# A table of lattice parameter b, minimum optical phonon frequency, lattice parameter c and density for crystals of space group Pnnm that contain tellurium

This table gives calculated values of lattice parameter b, minimum optical phonon frequency, lattice parameter c and density for 7 crystals of space group Pnnm that contain tellurium. The calculations were done with PET-OMat-S in UPET.

```
crystal   b (Å)  min. optical phonon at Γ (cm⁻¹)   c (Å)  density (g/cm³)
FeTe2    6.2519                              106  3.8354             8.10
RhTe2    6.4958                               68  4.1344             8.11
IrTe2    6.5053                               63  4.1482            10.02
CrGeTe2  7.3549                              -28  4.0676             6.10
MoTe2    6.8563                               81  3.4863             7.98
RuTe2    6.4552                              100  4.0687             8.42
P2TeO8   7.7549                              -54  5.2180             3.72
```

The largest lattice parameter b in this table is that of P2TeO8, 7.7549 Å, while the smallest is that of FeTe2, 6.2519 Å. The lattice parameter b and the minimum optical phonon frequency tend to move in opposite directions in this table, although not without exception. Compare MoTe2 with RhTe2. Although MoTe2 has the larger lattice parameter b of the two (6.8563 Å and 6.4958 Å), its minimum optical phonon frequency of 81 cm⁻¹ is higher than the 68 cm⁻¹ of RhTe2. In the table of phonon frequencies, a negative value stands for an imaginary frequency. An imaginary frequency tells us that the structure is not stable in this form.